For 13 crystals that contain aluminium, the maximum zone-centre phonon frequency without LO shift and bulk modulus were calculated with PBE, using GPAW, and are collected in the table that follows. The mean atomic mass is given for reference. It is determined by the formula rather than by the calculations.

```
crystal              max. phonon at Γ, no LO shift (cm⁻¹)  bulk modulus (GPa)  mean atomic mass (u)
AlIn3 (Cu3Au type)                                 130.95                  39                 92.86
InAlSb2 (R3m)                                      299.71                  43                 96.33
Al2BiAs (P3m1)                                     338.91                  50                 84.47
Cs3NbAl2C3 (P-62m)                                 658.37                  51                 64.63
Al3BiSbP (P3m1)                                    403.91                  52                 73.78
Al4SbAs3 (P-43m)                                   376.10                  62                 56.81
AlBSb2 (P-4m2)                                     497.64                  66                 70.33
Lu2Al2InAs (Amm2)                                  280.28                  72                 98.94
Al3AsP2 (Pmm2)                                     440.13                  77                 36.30
LuAl2 (cubic Laves)                                414.55                  84                 76.31
LuZnAlPd (F-43m)                                   200.73                  99                 93.44
HfAl2 (cubic Laves)                                486.26                 119                 77.48
AlRu2Mo (Heusler)                                  307.19                 243                 81.27
```

The maximum zone-centre phonon frequency without LO shift ranges from 130.95 cm⁻¹ for AlIn3 to 658.37 cm⁻¹ for Cs3NbAl2C3. A general tendency may be observed here: the higher the maximum zone-centre phonon frequency without LO shift, the lower, as a rule, the mean atomic mass. One exception is HfAl2. Its maximum zone-centre phonon frequency without LO shift of 486.26 cm⁻¹ exceeds the 376.10 cm⁻¹ of Al4SbAs3, while its mean atomic mass, at 77.48 u, is higher than that of Al4SbAs3, at 56.81 u. InAlSb2 and AlIn3 provide another counterexample. With 299.71 cm⁻¹ against 130.95 cm⁻¹, InAlSb2 has the higher maximum zone-centre phonon frequency without LO shift of the two, but its mean atomic mass, 96.33 u, is higher than the value of 92.86 u for AlIn3. Averaged over the 3 crystals that contain indium, the maximum zone-centre phonon frequency without LO shift is 236.98 cm⁻¹. For the remaining crystals the mean is 412.38 cm⁻¹.